**Comparing band gaps across crystals of space group Pmm2**

We calculated the band gaps of 13 crystals of space group Pmm2 with LDA. The calculations were run in GPAW 26.7.0. The results are in the table. The crystal structures were relaxed with PBEsol before these calculations. Unlike the other columns, the mean atomic mass is not calculated. It is taken from the formula.

```
crystal      mean atomic mass (u)  band gap (eV)
Zr3TiO8                        37            2.6
Li2TaNbO6                      38            1.8
ZrHfTi2O8                      41            2.2
YScAlInN4                      41            1.2
Na2TaNbO6                      42            1.9
K2TaNbO6                       45            1.7
Zr3TiS8                        48            0.7
BaSrZr2O6                      50            3.2
InCuSn2O6                      51            0.0
KVTeO                          58            0.0
Zr5W3Si6Ge2                    83            0.0
FeCo2Pt                        92            0.0
Hg4Te3Se                      158            0.0
```

Crystals with a larger band gap mostly have a lower mean atomic mass. This is a trend, not a strict rule. The trend does not hold for BaSrZr2O6 and YScAlInN4. BaSrZr2O6 has a band gap of 3.2 eV and YScAlInN4 one of 1.2 eV. Still, the mean atomic mass of BaSrZr2O6 is higher: 50 u against 41 u. We can follow one element down its group: Li2TaNbO6 1.8 eV, Na2TaNbO6 1.9 eV, K2TaNbO6 1.7 eV. The band gap does not follow a single direction. We split the table into two groups. The 8 crystals that contain oxygen have a mean band gap of 1.7 eV. The others average 0.4 eV.